### Ionisation energy, band gap and electron affinity for a set of films with (110) faces

This table gives the ionisation energy, band gap and electron affinity of 9 films with (110) faces. The figures were calculated, using PBEsol within GPAW. The crystal structures had been relaxed beforehand with a different method, PBE.

| crystal | crystal structure | film | ionisation energy (eV) | band gap (eV) | electron affinity (eV) |
|---|---|---|---|---|---|
| GaAs(110) | zinc blende | 16.3 Å | 4.859 | 0.7 | 4.120 |
| Cd2TeS(110) | – | 9 Å, S at the surface | 5.565 | 0.9 | 4.668 |
| CdTe(110) | – | 9 Å, Te at the surface | 5.332 | 1.3 | 4.010 |
| GaN(110) | zinc blende | 11.2 Å | 5.830 | 1.5 | 4.367 |
| SiC(110) | zinc blende | 7.8 Å, H-capped | 5.093 | 1.9 | 3.147 |
| Si(110) | Ia-3 | 4.7 Å, H-capped | 5.027 | 2.0 | 3.012 |
| Ba2S3(110) | I4_1md | 8.6 Å | 4.177 | 2.1 | 2.080 |
| CaV2O6(110) | C2/m | 3.5 Å | 6.978 | 2.5 | 4.473 |
| CaHF(110) | half-Heusler | 9.7 Å | 4.811 | 4.0 | 0.767 |

As a general trend, a crystal with a larger electron affinity tends to have a higher ionisation energy too. The trend does not hold for GaAs(110) and SiC(110). Although the electron affinity of GaAs(110) is larger (4.120 eV against 3.147 eV), its ionisation energy of 4.859 eV is lower than the 5.093 eV of SiC(110). Of the crystals listed, CaV2O6(110) has the highest ionisation energy (6.978 eV) and Ba2S3(110) the lowest (4.177 eV).